Computed values of minimum direct gap and volume per atom for crystals of two elements

The following values of minimum direct gap and volume per atom were obtained from r2SCAN calculations in GPAW for 11 crystals of two elements.

| crystal | minimum direct gap (eV) | volume per atom (Å³) |
|---|---|---|
| Ag2O (Pn-3m) | 0.23 | 18.0 |
| SiGe (R-3m) | 0.82 | 21.5 |
| Si11Ge (C2) | 0.88 | 20.4 |
| Si5Ge3 (P3m1) | 0.88 | 21.1 |
| K3Sb (Fm-3m) | 1.37 | 37.5 |
| As2O3 (P-3m1) | 1.79 | 11.6 |
| CsO (Immm) | 2.20 | 26.4 |
| Na2S (antifluorite) | 3.06 | 23.1 |
| NaN3 (P4/mmm) | 3.13 | 13.2 |
| GeO2 (P6_422) | 3.90 | 16.5 |
| MgS (wurtzite) | 4.14 | 22.7 |

Among these crystals, the minimum direct gap of MgS is the largest, at 4.14 eV. That of Ag2O is the smallest, at 0.23 eV. Within this table, the volume per atom and the minimum direct gap appear to be unrelated.